**Computed densities of crystals that contain hafnium**

This table lists the densities of 12 crystals that contain hafnium, as calculated with PBEsol in VASP 6.6.1. Unlike the other columns, the mean atomic mass comes directly from the formula.

```
crystal	structure	mean atomic mass (u)	density (g/cm³)
Hf4N3	I4/mmm	108.00	13.87
Hf6NiSb2	P-62m	152.57	12.68
HfVNiPt5Si8	Pm	93.01	10.46
HfTiNbRuN4	P2/m	59.55	9.63
ZrHf2NbO8	P-42m	55.76	8.60
HfPtTe2S2	Cm	115.48	8.13
SrHfTiPbO6	Pmm2	61.72	7.84
Zr2HfNbO8	Pmm2	48.49	7.45
HfTi5N6	C2/m	41.82	7.15
Hf3Ge3N8	Pm	61.82	7.15
Sr3Hf2NbO9	P4/mmm	57.12	7.03
Sr2ZrHfO6	Pmna	54.09	6.61
```

As a rule, a higher mean atomic mass goes with a higher density in this table, though not in every case. One exception is Hf3Ge3N8: its mean atomic mass is higher than that of ZrHf2NbO8 (61.82 u against 55.76 u), yet its density is lower (7.15 g/cm³ against 8.60 g/cm³). Comparing Hf3Ge3N8 and ZrHf2NbO8, the heavier atoms of Hf3Ge3N8 would raise its density, but they take up more room (14.35 Å³ against 10.77 Å³ per atom). As density is the mean atomic mass over the volume per atom, this makes Hf3Ge3N8 the less dense of the two. Averaged over the 5 crystals that contain oxygen, the density is 7.51 g/cm³. For the rest it is 9.87 g/cm³.